**Crystals of space group P-62m: mean nearest-neighbour distance, density of states near the Fermi level and density**

Below you will find 8 crystals of space group P-62m, each with its mean nearest-neighbour distance, density of states near the Fermi level and density. These numbers were calculated, not measured: the method is PBEsol, and the program is Quantum ESPRESSO.

| crystal | mean nearest-neighbour distance (Å) | DOS within 0.2 eV of the Fermi level (states/eV per atom) | density (g/cm³) |
|---|---|---|---|
| CaAlCd | 2.927 | 0.6 | 4.28 |
| Sc6FeTe2 | 2.790 | 1.1 | 5.14 |
| NbGaP | 2.577 | 0.5 | 6.97 |
| MnCuP | 2.264 | 0.7 | 7.29 |
| ZrRuSi | 2.561 | 0.4 | 7.84 |
| NbCrGe | 2.499 | 0.6 | 8.41 |
| Au6Si2C | 2.463 | 0.4 | 14.23 |
| Pt2Ge | 2.482 | 0.2 | 16.92 |

The mean nearest-neighbour distance runs from 2.264 Å for MnCuP up to 2.927 Å for CaAlCd. As a general tendency, the density is lower where the mean nearest-neighbour distance is larger. The trend is not followed by NbCrGe and MnCuP. The mean nearest-neighbour distance of NbCrGe is larger (2.499 Å, against 2.264 Å for MnCuP), while the density of NbCrGe, at 8.41 g/cm³, is higher than the 7.29 g/cm³ of MnCuP. The mean nearest-neighbour distance is almost equal for NbCrGe (2.499 Å) and Pt2Ge (2.482 Å). Their density, however, differs clearly, with 8.41 g/cm³ for NbCrGe and 16.92 g/cm³ for Pt2Ge.